Table of maximum atomic spin moment and mean nearest-neighbour distance for single layers

Calculations with MS2 in GPAW gave the maximum atomic spin moment and mean nearest-neighbour distance of 8 single layers. These values are collected in the table.

| crystal | max. spin moment of an atom (μB) | mean nearest-neighbour distance (Å) |
|---|---|---|
| NiPS3 | 1.48 | 2.1261 |
| Cr2Br3Cl3 | 2.73 | 2.4136 |
| Cr2IBr3Cl2 | 2.74 | 2.4588 |
| FeCl2 | 3.50 | 2.4636 |
| Cr2I2Br3Cl | 2.76 | 2.5089 |
| Cr2I3Br3 | 2.77 | 2.5970 |
| FeBr2 | 3.46 | 2.6121 |
| FeI2 | 3.38 | 2.8117 |

In mean nearest-neighbour distance, FeI2 leads the table with 2.8117 Å. NiPS3 comes last with 2.1261 Å. Crystals with a larger mean nearest-neighbour distance mostly have a larger maximum atomic spin moment as well. Cr2I3Br3 and FeCl2 break the tendency. With 2.5970 Å, the mean nearest-neighbour distance of Cr2I3Br3 is larger than the 2.4636 Å of FeCl2. Its maximum atomic spin moment, 2.77 μB, is smaller than the 3.50 μB of FeCl2.